This brief covers 11 crystals that contain nitrogen. For each, it gives mean nearest-neighbour distance, formation energy and density. The values come from LDA calculations run in GPAW 26.7.0.

| crystal | mean nearest-neighbour distance (Å) | formation energy (eV/atom) | density (g/cm³) |
|---|---|---|---|
| B3AsN2 (P-6m2) | 1.6569 | 0.36 | 3.17 |
| Y2ScAlN4 (P-42m) | 2.0325 | −1.63 | 4.40 |
| ScAlGa2N4 (P-42m) | 1.9323 | −1.19 | 4.73 |
| ScAlInN3 (P3m1) | 2.1502 | −1.19 | 6.09 |
| Ti3InN4 (Pm-3m) | 2.1506 | −1.35 | 6.56 |
| ZrTiN2 (R-3m) | 2.1538 | −2.13 | 6.74 |
| Zr2TiN3 (I4/mmm) | 2.1543 | −2.13 | 6.97 |
| HfTi2N3 (I4/mmm) | 2.0746 | −2.12 | 8.81 |
| HfNb2N3 (I4/mmm) | 2.1541 | −1.68 | 10.63 |
| TaNbN2 (P4/mmm) | 2.1669 | −1.37 | 12.26 |
| Au3N (ReO3 type) | 2.1163 | 0.86 | 13.25 |

The mean nearest-neighbour distance and the density tend to rise together. Crystals with a larger mean nearest-neighbour distance mostly have a higher density. Compare Zr2TiN3 with Au3N. The mean nearest-neighbour distance of Zr2TiN3 is larger, at 2.1543 Å against 2.1163 Å. The density of Zr2TiN3 is lower, at 6.97 g/cm³ against 13.25 g/cm³. This breaks the trend. Another departure involves Ti3InN4 and HfTi2N3. With 2.1506 Å, Ti3InN4 exceeds the 2.0746 Å of HfTi2N3 in mean nearest-neighbour distance. The density of Ti3InN4 still does not follow. At 6.56 g/cm³, it is lower than the 8.81 g/cm³ of HfTi2N3. Of the crystals listed, 3 contain scandium. On average, their density is 5.07 g/cm³. For the others it is 8.55 g/cm³.